The values below are calculated, not measured. They give the formation energies of 17 crystals that contain rhenium, from LDA runs in GPAW. The mean atomic mass needs no calculation. The formula fixes it.

```json
[
  {"crystal": "AlRe2B2", "structure": "Cmmm", "mean atomic mass (u)": 84.20, "formation energy (eV/atom)": -0.23},
  {"crystal": "Re2TeSeS2", "structure": "P3m1", "mean atomic mass (u)": 107.19, "formation energy (eV/atom)": -0.21},
  {"crystal": "ReTe2", "structure": "Pa-3", "mean atomic mass (u)": 147.14, "formation energy (eV/atom)": 0.18},
  {"crystal": "ReMoSe4", "structure": "P-6m2", "mean atomic mass (u)": 99.67, "formation energy (eV/atom)": -0.43},
  {"crystal": "ReWMo2O12", "structure": "Imm2", "mean atomic mass (u)": 47.12, "formation energy (eV/atom)": -2.29},
  {"crystal": "TiTaRe2", "structure": "Pmmm", "mean atomic mass (u)": 150.31, "formation energy (eV/atom)": -0.27},
  {"crystal": "ReTeS", "structure": "P6_3mc", "mean atomic mass (u)": 115.29, "formation energy (eV/atom)": -0.16},
  {"crystal": "ReSnS4", "structure": "P-6m2", "mean atomic mass (u)": 72.19, "formation energy (eV/atom)": -0.30},
  {"crystal": "Re2WO9", "structure": "P-3m1", "mean atomic mass (u)": 58.35, "formation energy (eV/atom)": -2.24},
  {"crystal": "RbKRe4As4", "structure": "C2/m", "mean atomic mass (u)": 116.91, "formation energy (eV/atom)": -0.05},
  {"crystal": "NbReB4", "structure": "P-6m2", "mean atomic mass (u)": 53.73, "formation energy (eV/atom)": -0.41},
  {"crystal": "Fe3ReGe8", "structure": "C222", "mean atomic mass (u)": 77.90, "formation energy (eV/atom)": -0.12},
  {"crystal": "ReSeS", "structure": "P6_3mc", "mean atomic mass (u)": 99.08, "formation energy (eV/atom)": -0.32},
  {"crystal": "OsRe7", "structure": "P-6m2", "mean atomic mass (u)": 186.71, "formation energy (eV/atom)": -0.03},
  {"crystal": "TaReB4", "structure": "P-6m2", "mean atomic mass (u)": 68.40, "formation energy (eV/atom)": -0.41},
  {"crystal": "ReMoTe4", "structure": "P-6m2", "mean atomic mass (u)": 132.09, "formation energy (eV/atom)": -0.06},
  {"crystal": "TaRe2", "structure": "I4/mmm", "mean atomic mass (u)": 184.46, "formation energy (eV/atom)": -0.06}
]
```

The formation energy ranges from -2.29 eV/atom for ReWMo2O12 to 0.18 eV/atom for ReTe2. In most cases, a crystal with a higher mean atomic mass also has a higher formation energy. This is a tendency, not a law. ReSnS4 and ReMoSe4 are a counterexample. With 99.67 u against 72.19 u, ReMoSe4 has the higher mean atomic mass. But its formation energy is lower: -0.43 eV/atom, against -0.30 eV/atom for ReSnS4.